Computed density of states near the Fermi level and net spin moment per atom of films with (11-20) faces

Using VASP at the r2SCAN+rVV10 level, we obtain the density of states near the Fermi level and net spin moment per atom of 7 films with (11-20) faces, listed in the table. The structures come from a prior relaxation with PBEsol.

| crystal | crystal structure | film | DOS within 0.2 eV of the Fermi level (states/eV per atom) | net moment per atom (μB) |
|---|---|---|---|---|
| TiTaSiGe(11-20) | – | 7 Å, Ge at the surface | 0.591 | 0.133 |
| FePdSi4(11-20) | R-3m | 3.8 Å | 0.428 | 0.230 |
| CrB2(11-20) | P6/mmm | 4.4 Å | 0.334 | 0.293 |
| FeNi(11-20) | WC type | 7.4 Å | 0.744 | 1.844 |
| Co3Si2(11-20) | P-6m2 | 5.6 Å | 0.708 | 0.582 |
| CoNi(11-20) | R-3m | 6.1 Å | 0.925 | 1.353 |
| Co3Ge2(11-20) | P-6m2 | 7.8 Å | 0.626 | 0.700 |

The table shows a tendency for the density of states near the Fermi level to increase with the net spin moment per atom. A comparison of CrB2(11-20) and TiTaSiGe(11-20) runs against this tendency. CrB2(11-20) has the larger net spin moment per atom of the two (0.293 μB against 0.133 μB), while its density of states near the Fermi level (0.334 states/eV per atom) is lower than that of TiTaSiGe(11-20) (0.591 states/eV per atom). Averaging over the 3 crystals that contain silicon, we obtain a net spin moment per atom of 0.315 μB. The remaining crystals average 1.048 μB. FeNi(11-20) has the largest net spin moment per atom in the table (1.844 μB), and TiTaSiGe(11-20) has the smallest net spin moment per atom (0.133 μB).